I ran PBEsol calculations in VASP 6.6.1 for 6 crystals of space group P-3m1 that contain ruthenium, and the table gives the resulting volume per atom, formation energy and density. The mean atomic mass requires no calculation beyond the formula itself.

| crystal | volume per atom (Å³) | formation energy (eV/atom) | mean atomic mass (u) | density (g/cm³) |
|---|---|---|---|---|
| Ba3CaRu2O9 | 13.49 | −2.22 | 53.21 | 6.55 |
| Ba3CaRu2S9 | 22.49 | −1.10 | 62.85 | 4.64 |
| Ba3CaRu2Se9 | 25.96 | −0.94 | 91.00 | 5.82 |
| Sc3RhRu2 | 15.96 | −0.68 | 73.32 | 7.63 |
| Ga3NiRu2 | 12.90 | −0.38 | 78.33 | 10.09 |
| NiRu5 | 12.92 | 0.05 | 94.01 | 12.08 |

The volume per atom and the density broadly move in opposite directions. Crystals with a larger volume per atom mostly have a lower density. This does not hold for Ba3CaRu2Se9 and Ba3CaRu2S9. Although the volume per atom of Ba3CaRu2Se9 is larger (25.96 Å³ compared with 22.49 Å³), its density is higher (5.82 g/cm³ compared with 4.64 g/cm³).

Since density is the mean atomic mass divided by the volume per atom, Ba3CaRu2Se9 can be denser than Ba3CaRu2S9 while occupying more volume per atom. This is the case here because the atoms of Ba3CaRu2Se9 are heavier on average, at 91.00 u compared with 62.85 u. For the 3 crystals that contain calcium, the volume per atom averages 20.65 Å³. The remaining crystals average 13.93 Å³.

These results say nothing about whether all the crystals can be made, and a number of them are purely hypothetical.